For 6 crystals that contain sulfur, the shortest interatomic distance, density and volume per atom were calculated with PBEsol using the unnamed plane-wave code, and the results are collected below.

```
crystal              shortest distance (Å)  density (g/cm³)  volume per atom (Å³)
Li2S (antifluorite)                  2.449             1.69                  15.1
K2S (antifluorite)                   3.177             1.86                  32.9
Na2S (antifluorite)                  2.815             1.89                  22.9
BaAg2GeS4 (I-42m)                    2.224             5.05                  22.8
Mo6PbS8 (R-3)                        2.372             6.33                  18.2
Tl2S (antifluorite)                  3.096             8.01                  30.5
```

In general, where the volume per atom is larger, the shortest interatomic distance is larger too, with some exceptions. It does not hold for BaAg2GeS4 and Li2S. Here the crystal with the larger volume per atom, BaAg2GeS4 (22.8 Å³ against 15.1 Å³), is also the one whose shortest interatomic distance is smaller (2.224 Å against 2.449 Å). Looking at the shortest interatomic distance, BaAg2GeS4 is at the low end of the table with 2.224 Å and K2S at the high end with 3.177 Å.